Table of volume per atom and density of states near the Fermi level for crystals that contain niobium

Below are calculated volume per atom and density of states near the Fermi level for 12 crystals that contain niobium. Method: PBE, program: VASP. Mean atomic mass comes from the formula alone, not from the calculations. Keep in mind that some of these crystals exist only on paper. Calculations of this kind don't show which ones can be made.

```
crystal            volume per atom (Å³)  mean atomic mass (u)  DOS within 0.2 eV of the Fermi level (states/eV per atom)
NbW2Si6 (Fmmm)                    14.02                 69.90                                                       0.28
Nb2CrN3 (I4/mmm)                  10.27                 46.64                                                       0.48
NbSiN2 (P3m1)                     11.13                 37.25                                                       0.66
KLaNb2O6 (P4/mmm)                 13.32                 45.98                                                       0.29
Ta3NbP4 (Pmm2)                    15.95                 94.96                                                       0.18
YNb (Cm)                          24.54                 90.91                                                       1.35
SrNbTlWO6 (F-43m)                 13.23                 66.47                                                       0.26
Zr2TaNbSi4 (Pmmm)                 16.92                 71.08                                                       0.48
NbSnTe2Se2 (P2/m)                 29.21                104.13                                                       0.47
TaNb2C3 (P-3m1)                   11.25                 67.13                                                       0.34
TiNbSi2 (Immm)                    15.29                 49.24                                                       0.49
Ti4NbN5 (C2/m)                     9.84                 35.44                                                       0.44
```

YNb has the highest density of states near the Fermi level in the table at 1.35 states/eV per atom, and Ta3NbP4 the lowest at 0.18 states/eV per atom. Within this table, knowing the density of states near the Fermi level doesn't help much in guessing the mean atomic mass.